Point defects in crystals that contain oxygen: change in volume per atom and distance to the site's neighbours

Below you will find 12 point defects in crystals that contain oxygen with their change in volume per atom and distance to the site's neighbours, all of them computed with PBEsol in VASP 6.6.1.

```
crystal	crystal structure	defect	change in volume (%)	mean distance to neighbours (Å)
MgZnSnO4	Imma	Ta-doped, cell of 28 atoms	1.04	1.8712
VO2	P4_2/mnm	W-doped, +1.6% biaxial strain in the (001) plane, cell of 24 atoms	1.94	1.9335
Al2SiO5	Pnnm	Zn-doped, cell of 32 atoms	1.64	2.0550
ZnCdO2	R3m	14.3% Sn	0.43	2.0745
MgCuO2	P2_1/m	6.25% N	0.65	2.1029
Mg2Zn2CdO5	Cm	25% Y	5.13	2.1391
GaInCu2O4	P-3m1	Sn-doped, cell of 32 atoms	3.86	2.1551
SiO2	C2	P-doped, cell of 24 atoms	0.21	2.2267
Zr3O	P6_322	N-doped, cell of 24 atoms	0.22	2.2338
MgO	rock salt	3.7% Au	1.99	2.2624
ZrTiO4	P2/c	Y-doped, cell of 24 atoms	2.50	2.3157
LaAlO3	I4/mcm	12.5% Ba	0.88	2.7511
```

I don't see a clear connection between the distance to the site's neighbours and the change in volume per atom in these results. The smallest change in volume per atom belongs to P-doped SiO2, at 0.21 %. The largest belongs to Mg2Zn2CdO5 with 25% Y, at 5.13 %.